## Computed change in volume per atom and distance to the site's neighbours of oxygen-doped crystals that contain fluorine

For 14 oxygen-doped crystals that contain fluorine, we calculated the change in volume per atom and distance to the site's neighbours with SevenNet-0, using SevenNet 0.13.0. The results are given below.

```
crystal,crystal structure,defect,change in volume (%),mean distance to neighbours (Å)
LiHF2,R-3m,"O-doped, cell of 32 atoms",0.2,1.0060
CaCuF4,I4/mcm,"O-doped, cell of 24 atoms",-0.6,1.8389
KAuF4,I4/mcm,"O-doped, cell of 24 atoms",-0.3,1.9029
Cs3AlF6,Fm-3m,"O-doped, cell of 40 atoms",0.4,1.9033
NiF2,rutile,"O-doped, −0.8% biaxial strain in the (001) plane, cell of 24 atoms",0.5,1.9515
BaMgCl2F2,Cm,"O-doped, cell of 24 atoms",-0.1,2.0097
Li6ClF5,P2/m,"O-doped, cell of 24 atoms",-5.8,2.0549
MgF2,P4_2/mnm,"O-doped, +1.5% biaxial strain in the (001) plane, cell of 24 atoms",0.6,2.1090
CaF2,fluorite,"O-doped, cell of 48 atoms",0.1,2.3519
SrSnF4,R-3m,"O-doped, cell of 24 atoms",0.1,2.3705
SrHF,I-4m2,"O-doped, +0.75% biaxial strain in the (001) plane, cell of 24 atoms",-0.1,2.4396
PbF2,fluorite,"O-doped, cell of 24 atoms",-0.4,2.4745
Ca3PbF8,Pm-3m,"O-doped, cell of 24 atoms",-0.4,2.6657
Pb2BrClF2,P4mm,"O-doped, cell of 24 atoms",3.1,2.8905
```

Of the crystals in the table, O-doped Pb2BrClF2 has the largest change in volume per atom (3.1 %) and O-doped Li6ClF5 the smallest change in volume per atom (-5.8 %). Across these crystals, the distance to the site's neighbours does not follow the change in volume per atom in any clear way.